For each of 13 crystals that contain iodine, the formation energy and effective hole mass were calculated using PBEsol as implemented in GPAW, and the results are collected in the following table.

\begin{tabular}{lrr}
\hline
crystal & formation energy (eV/atom) & hole mass (mₑ) \\
\hline
CsGeI2Br (Pmm2) & -1.12 & 0.069 \\
RbBaI3 (Pnma) & -1.89 & 0.924 \\
Cs2Ge2I3Br3 (Cm) & -1.16 & 0.054 \\
RbIF2 (R-3m) & -1.88 & 2.001 \\
CuAg3I4 (P-43m) & -0.32 & 0.384 \\
Cs2RbI3 (I4/mmm) & -1.69 & 1.158 \\
Mg2AlTlI8 (Cmmm) & -0.92 & 0.463 \\
KNaI2 (R-3m) & -1.53 & 0.893 \\
NaInICl (P4/mmm) & -1.07 & 0.137 \\
K4SnI6 (Pbam) & -1.37 & 1.936 \\
NaCaI3 (Pnma) & -1.64 & 1.038 \\
Cs2SnPbI6 (P4/m) & -1.17 & 0.112 \\
RbZnH2I3O (Cc) & -1.12 & 0.868 \\
\hline
\end{tabular}

The effective hole mass ranges from 0.054 mₑ for Cs2Ge2I3Br3 to 2.001 mₑ for RbIF2. The effective hole mass and the formation energy are inversely correlated in this set: a larger effective hole mass is mostly accompanied by a lower formation energy. The trend does not hold for CuAg3I4 and Cs2Ge2I3Br3. The effective hole mass is larger for CuAg3I4 (0.384 mₑ) than for Cs2Ge2I3Br3 (0.054 mₑ), but the formation energy of CuAg3I4, -0.32 eV/atom, is higher than the -1.16 eV/atom of Cs2Ge2I3Br3.